# Films that contain indium: calculated ionisation energy, electron affinity and band gap

This table contains 11 films that contain indium. Their ionisation energy, electron affinity and band gap were computed in GPAW with HSE06@PBE. Prior to these calculations, all structures were relaxed with PBE.

<table>
<tr><th>crystal</th><th>crystal structure</th><th>film</th><th>ionisation energy (eV)</th><th>electron affinity (eV)</th><th>band gap (eV)</th></tr>
<tr><td>Al2Ga2InAs5(010)</td><td>Cm</td><td>6.2 Å</td><td>5.53</td><td>4.52</td><td>1.01</td></tr>
<tr><td>In3AsP2(100)</td><td>I-4m2</td><td>6.4 Å</td><td>5.45</td><td>4.27</td><td>1.18</td></tr>
<tr><td>GaInAsP(11-20)</td><td>P3m1</td><td>6.2 Å</td><td>5.77</td><td>4.12</td><td>1.65</td></tr>
<tr><td>AlGaInN3(11-20)</td><td>P3m1</td><td>8.2 Å</td><td>6.09</td><td>4.21</td><td>1.88</td></tr>
<tr><td>In2O3(010)</td><td>Pbcn</td><td>5.6 Å</td><td>7.59</td><td>5.70</td><td>1.89</td></tr>
<tr><td>KInTe2(101)</td><td>I4/mcm</td><td>8.5 Å</td><td>5.23</td><td>3.18</td><td>2.06</td></tr>
<tr><td>AlIn3P4(010)</td><td>Cm</td><td>8.3 Å</td><td>5.79</td><td>3.68</td><td>2.11</td></tr>
<tr><td>GaInP2(11-20)</td><td>P3m1</td><td>8.1 Å</td><td>5.83</td><td>3.50</td><td>2.33</td></tr>
<tr><td>AlGaInP3(11-20)</td><td>P3m1</td><td>4.0 Å</td><td>6.17</td><td>3.42</td><td>2.75</td></tr>
<tr><td>AlInP2(11-20)</td><td>R3m</td><td>4.0 Å</td><td>6.20</td><td>3.40</td><td>2.80</td></tr>
<tr><td>NbInO4(001)</td><td>P2/c</td><td>10.4 Å</td><td>8.00</td><td>3.69</td><td>4.31</td></tr>
</table>

Of all entries, NbInO4(001) has the highest ionisation energy, at 8.00 eV, while KInTe2(101) has the lowest, at 5.23 eV. Crystals with a larger band gap tend to have a higher ionisation energy as well. An exception is found in KInTe2(101) and GaInAsP(11-20): the band gap of KInTe2(101) is larger (2.06 eV against 1.65 eV), yet its ionisation energy is lower (5.23 eV against 5.77 eV). A deviation of the same kind is observed for GaInP2(11-20) relative to In2O3(010). The band gap of GaInP2(11-20) is larger, at 2.33 eV against 1.89 eV, but a lower ionisation energy is obtained for it (5.83 eV against 7.59 eV). The mean ionisation energy is 5.58 eV for the 3 crystals that contain arsenic and 6.36 eV for all others.